The rows hold 7 crystals that contain sulfur. Their effective hole mass, band gap and formation energy are calculated values, obtained with LDA in SIESTA.

| crystal | structure | hole mass (mₑ) | band gap (eV) | formation energy (eV/atom) |
|---|---|---|---|---|
| InSbS3 | R3m | 0.5 | 0.59 | -0.54 |
| Ga4In4Se5S3 | Pm | 0.2 | 0.56 | -0.58 |
| In2SeS | Pmn2_1 | 0.2 | 0.32 | -0.60 |
| WMo3Se2S6 | Cm | 0.7 | 0.68 | -1.04 |
| Li7TaS6 | R3 | 0.4 | 1.12 | -1.36 |
| Mg3Se2S | Cmc2_1 | 0.6 | 2.77 | -1.36 |
| MgS | P6_3mc | 0.7 | 3.35 | -1.52 |

Crystals with a higher formation energy tend to have a smaller band gap. One exception is InSbS3. Its formation energy is higher than that of In2SeS, -0.54 eV/atom against -0.60 eV/atom. Yet its band gap is larger, 0.59 eV against 0.32 eV. At the top for band gap stands MgS, with 3.35 eV. At the bottom stands In2SeS, with 0.32 eV.